Consider the 10 chlorine-doped crystals in the table below, whose maximum gap near the Fermi level and substitution energy have been obtained from PBEsol calculations run in Quantum ESPRESSO 7.5.

| crystal | crystal structure | defect | max. gap near the Fermi level (eV) | substitution energy (eV) |
|---|---|---|---|---|
| BaSrTi2O6 | R3m | Cl-doped, cell of 30 atoms | 1.9 | 2.978 |
| PbBrF | P4/nmm | Cl-doped, cell of 24 atoms | 2.6 | -0.218 |
| YScO3 | R32 | Cl-doped, cell of 30 atoms | 4.1 | 4.098 |
| MgZn5O6 | P3m1 | Cl-doped, cell of 36 atoms | 0.8 | 2.228 |
| Ta2O5 | Pbam | Cl-doped, cell of 28 atoms | 3.0 | 3.395 |
| SiGeO4 | Cmmm | Cl-doped, cell of 24 atoms | 2.0 | 7.150 |
| SnSiO4 | Cmmm | Cl-doped, cell of 24 atoms | 1.1 | 6.106 |
| HfTi3O8 | C222 | Cl-doped, cell of 36 atoms | 2.4 | 3.033 |
| ZrTiPb2O6 | P4mm | Cl-doped, cell of 30 atoms | 2.5 | 3.227 |
| BaZrO3 | I4/mcm | Cl-doped, cell of 30 atoms | 3.0 | 4.110 |

The maximum gap near the Fermi level does not follow the substitution energy in any obvious way here. The maximum gap near the Fermi level is largest for Cl-doped YScO3, at 4.1 eV, and smallest for Cl-doped MgZn5O6, at 0.8 eV. The defects are neutral, and their energies refer to atoms exchanged with the pure elements.